## Point defects in crystals that contain gallium: maximum atomic spin moment and maximum gap near the Fermi level

In this exercise we look at 6 point defects in crystals that contain gallium. Their maximum atomic spin moment and maximum gap near the Fermi level were calculated with SCAN+rVV10, using VASP, and are listed in the table. The crystal structures were relaxed beforehand with r2SCAN, a different method from the one used for these values.

```
crystal,crystal structure,defect,max. spin moment of an atom (μB),max. gap near the Fermi level (eV)
Ga2Te5,I4/m,"Pb-doped, cell of 56 atoms",0.12,0.423
LaGaO3,R-3c,"Hg-doped, cell of 30 atoms",0.20,2.739
GaN,wurtzite,"Te-doped, cell of 36 atoms",0.22,0.966
GaP,zinc blende,"Ta-doped, cell of 32 atoms",1.04,0.798
GaInTe2,I4/mcm,"Ni-doped, cell of 32 atoms",1.07,0.271
Ga2O3,C2/m,"Fe-doped, cell of 40 atoms",4.15,1.977
```

Comparing the maximum atomic spin moment with the maximum gap near the Fermi level does not reveal any clear pattern here. Fe-doped Ga2O3 has the largest maximum atomic spin moment in the table, 4.15 μB, and Pb-doped Ga2Te5 the smallest, 0.12 μB.